Crystals that contain aluminium: computed Debye temperature, minimum optical phonon frequency and shear modulus

Here are 15 crystals that contain aluminium. For each one we give the Debye temperature, minimum optical phonon frequency and shear modulus, calculated with PET-OMat-S in UPET.

| crystal | structure | elastic Debye temperature (K) | min. optical phonon at Γ (cm⁻¹) | shear modulus (GPa) |
|---|---|---|---|---|
| AlInTlAs3 | Cm | 235.93 | 40.7 | 26.3 |
| AlGaInAs3 | Pmm2 | 294.17 | 41.4 | 32.4 |
| AlGa3Sb2P6 | P1 | 333.74 | 48.4 | 33.4 |
| AlMo4Se8 | F-43m | 306.72 | 87.4 | 41.5 |
| Al2AsP | P3m1 | 447.16 | 86.4 | 43.2 |
| Al2CoCu | Pmc2_1 | 418.87 | 82.8 | 49.4 |
| Mn2Al4NiAg | Pmmm | 427.61 | 72.3 | 55.0 |
| MnAl2Si | P6_3/mmc | 516.21 | 138.8 | 56.9 |
| HfAl2 | cubic Laves | 428.62 | 109.5 | 84.3 |
| AlRu2Mo3 | P4/mmm | 416.17 | 85.1 | 90.4 |
| TaNbAl6 | C2/m | 526.22 | 133.8 | 91.8 |
| Al3Ga3In2N8 | Pm | 595.54 | 86.1 | 92.0 |
| Al3CuRu2 | P4/mmm | 502.30 | 114.1 | 92.8 |
| Al5GaN6 | P31m | 856.45 | 202.8 | 121.7 |
| MnAlFe2 | Heusler | 616.14 | 235.1 | 123.2 |

The minimum optical phonon frequency spans a range from 40.7 cm⁻¹ for AlInTlAs3 to 235.1 cm⁻¹ for MnAlFe2. In most cases a higher minimum optical phonon frequency goes with a higher Debye temperature.

AlMo4Se8 and Mn2Al4NiAg break the pattern. AlMo4Se8 has the higher minimum optical phonon frequency, at 87.4 cm⁻¹ against 72.3 cm⁻¹. Its Debye temperature, 306.72 K, is lower than the 427.61 K of Mn2Al4NiAg. A similar minimum optical phonon frequency does not mean a similar Debye temperature. AlMo4Se8 and Al3Ga3In2N8 show this: 87.4 cm⁻¹ and 86.1 cm⁻¹ for the minimum optical phonon frequency, but 306.72 K and 595.54 K for the Debye temperature. The mean minimum optical phonon frequency is 56.1 cm⁻¹ for the 3 crystals that contain indium. It is 116.4 cm⁻¹ for all the others.